For each of 12 films with (11-20) faces, the table gives the electron affinity, band gap and ionisation energy, computed with HSEsol using the VASP code. The crystal structures had already been relaxed with r2SCAN before these calculations were made.

```
crystal,crystal structure,film,electron affinity (eV),band gap (eV),ionisation energy (eV)
RbSbF6(11-20),R-3,15.5 Å,3.972,7.522,11.49
ScInO3(11-20),R3c,10.8 Å,4.198,3.407,7.60
CdO(11-20),wurtzite,7.3 Å,4.991,1.838,6.83
Al3In2P5(11-20),R3m,8.0 Å,3.960,2.040,6.00
Si3Sn(11-20),P3m1,"4.0 Å, H-capped",2.529,3.436,5.96
MgZnO2(11-20),R-3m,7.5 Å,3.552,2.249,5.80
HgCdTe2(11-20),P3m1,9.2 Å,4.002,1.766,5.77
AlGeP(11-20),P3m1,7.8 Å,4.443,1.021,5.46
Si5Sn(11-20),P3m1,"7.9 Å, H-capped",3.371,1.745,5.12
NaBeAs(11-20),P6_3/mmc,7.6 Å,2.768,2.264,5.03
RbPb2AsBr2(11-20),P-6m2,6.4 Å,3.818,1.067,4.88
Pb2TeS(11-20),R-3m,6.7 Å,4.476,0.197,4.67
```

For band gap, RbSbF6(11-20) sits at the upper end of the table with 7.522 eV and Pb2TeS(11-20) at the lower end with 0.197 eV. A higher ionisation energy tends to go with a larger band gap in this table. The comparison of CdO(11-20) with NaBeAs(11-20) goes against the trend. With 6.83 eV to 5.03 eV, CdO(11-20) has the higher ionisation energy, but with 1.838 eV to 2.264 eV, its band gap is the smaller of the two.